I have now computed ionisation energy and minimum direct gap for 12 films with (11-20) faces with PBEsol, running Quantum ESPRESSO, and the results are collected in the following table.

| crystal | crystal structure | film | ionisation energy (eV) | minimum direct gap (eV) |
|---|---|---|---|---|
| CdZnS2(11-20) | R3m | 9.8 Å | 6.05 | 1.90 |
| Mg3ZnS4(11-20) | R-3m | 9.1 Å | 5.11 | 1.28 |
| Be3Si3SbP5(11-20) | – | 11 Å, Sb at the surface | 4.95 | 0.75 |
| InTlS2(11-20) | P6_3/mmc | 3.8 Å | 5.71 | 2.00 |
| HgTe(11-20) | wurtzite | 11.5 Å | 4.95 | 0.59 |
| NaLaO2(11-20) | R-3m | 5.5 Å | 3.38 | 1.82 |
| CdPbS2(11-20) | R-3m | 6.0 Å | 4.66 | 0.49 |
| In3As2N(11-20) | P3m1 | 6.0 Å | 4.90 | 0.62 |
| GaIn4As2P3(11-20) | R3m | 4.2 Å | 5.34 | 1.84 |
| AlB3N4(11-20) | P3m1 | 5.4 Å | 5.55 | 2.59 |
| Pb5Te4Se(11-20) | R-3m | 9.0 Å | 4.76 | 0.95 |
| Al3Ga2Sb2As3(11-20) | R3m | 8.3 Å | 5.00 | 1.18 |

As far as I can see, the minimum direct gap tends to follow the ionisation energy: where the ionisation energy is higher, the minimum direct gap is usually larger too. The trend does not hold for HgTe(11-20) and NaLaO2(11-20). Although the ionisation energy of HgTe(11-20) is higher (4.95 eV compared with 3.38 eV), its minimum direct gap of 0.59 eV is smaller than the 1.82 eV of NaLaO2(11-20). CdZnS2(11-20) comes out with the highest ionisation energy in the table, 6.05 eV, while the lowest ionisation energy, 3.38 eV, belongs to NaLaO2(11-20).